For 17 crystals that contain nitrogen, the volumes per atom were computed with Quantum ESPRESSO using AM05. The values are collected in the table below. Unlike the other columns, the mean atomic mass requires no calculation, since it is fixed by the formula.

| crystal | structure | volume per atom (Å³) | mean atomic mass (u) |
|---|---|---|---|
| B3PN2 | I-4m2 | 7.6 | 15 |
| Al2PN | R3m | 15.0 | 25 |
| Sc2GaN3 | P-3m1 | 10.6 | 34 |
| ZrTi4N5 | I4/m | 9.8 | 35 |
| Ti2N | CdI2 type | 12.1 | 37 |
| Sc2InN3 | P-3m1 | 11.6 | 41 |
| GaN | wurtzite | 11.4 | 42 |
| GaN | zinc blende | 11.4 | 42 |
| Mn4N | Pm-3m | 10.0 | 47 |
| InBAsN | P3m1 | 14.7 | 54 |
| TiTaN2 | P4/mmm | 9.9 | 64 |
| InN | zinc blende | 15.5 | 64 |
| ZrHfN2 | P4/mmm | 11.6 | 74 |
| TaNbN2 | P-6m2 | 10.6 | 75 |
| Hf3CuN4 | Pm-3m | 11.0 | 82 |
| Ta2NbN3 | R32 | 10.6 | 83 |
| Hf2N | CdI2 type | 15.2 | 124 |

The largest volume per atom in the table, 15.5 Å³, belongs to InN, whereas B3PN2 has the smallest, 7.6 Å³. No clear relation between volume per atom and mean atomic mass emerges from this table. Taken together, the 3 crystals that contain indium reach a mean volume per atom of 13.9 Å³. For the remaining crystals the mean is 11.2 Å³.